Results: density of states near the Fermi level and minimum optical phonon frequency of crystals of space group P6/mmm

The values of density of states near the Fermi level and minimum optical phonon frequency shown here for 11 crystals of space group P6/mmm come from PBEsol calculations carried out in VASP 6.6.1.

```
crystal,DOS within 0.2 eV of the Fermi level (states/eV per atom),min. optical phonon at Γ (cm⁻¹)
LaZn3Si2,0.461,65.1
CaHg5,0.378,-39.9
RbLi4La,0.869,-49.7
Li2La,0.986,132.3
LiZn2,0.256,-41.5
LiAu2,0.260,-34.7
SrNi5,1.246,98.5
YB2,0.330,356.1
LaB2,0.568,282.2
SrAg5,0.415,50.4
TaB2,0.336,413.0
```

We see no consistent pattern between the minimum optical phonon frequency and the density of states near the Fermi level among these entries. The density of states near the Fermi level is highest for SrNi5 and lowest for LiZn2, at 1.246 states/eV per atom and 0.256 states/eV per atom respectively.

A negative entry in this phonon table marks an imaginary frequency, and a structure with one is not stable in the form given.